For 8 films with (100) faces that contain aluminium, the density of states near the Fermi level, band gap, surface energy and work function were calculated with r2SCAN using VASP 6.6.1, and the values are given below.

| crystal | crystal structure | film | DOS within 0.2 eV of the Fermi level (states/eV per atom) | band gap (eV) | surface energy (J/m²) | work function (eV) |
|---|---|---|---|---|---|---|
| AlCuAg(100) | Imm2 | 6.0 Å | 0.3 | 0.0 | 1.388 | 3.9 |
| Al5Ag(100) | C2/m | 14.0 Å | 0.4 | 0.0 | 0.931 | 4.1 |
| ZrAl3(100) | I4/mmm | 10.0 Å | 0.4 | 0.0 | 1.816 | 4.3 |
| AlCu3(100) | Pmmn | 4.2 Å | 0.4 | 0.0 | 1.456 | 4.7 |
| Nb3Al8(100) | C2/m | 4.6 Å | 0.4 | 0.0 | 1.955 | 4.0 |
| NbAl3(100) | I4/mmm | 7.6 Å | 0.5 | 0.0 | 2.203 | 4.4 |
| Al3Ru4Mo(100) | I4/mmm | 10.6 Å | 0.6 | 0.0 | 2.639 | 4.9 |
| Hf2Al3(100) | Fdd2 | 4.7 Å | 0.7 | 0.0 | 1.888 | 4.4 |

Crystals with a higher surface energy tend to have a higher density of states near the Fermi level as well. An exception is found in NbAl3(100) and Hf2Al3(100): the surface energy of NbAl3(100) is higher (2.203 J/m² against 1.888 J/m²), yet its density of states near the Fermi level is lower (0.5 states/eV per atom against 0.7 states/eV per atom). The highest surface energy in the table is found for Al3Ru4Mo(100) (2.639 J/m²), the lowest for Al5Ag(100) (0.931 J/m²).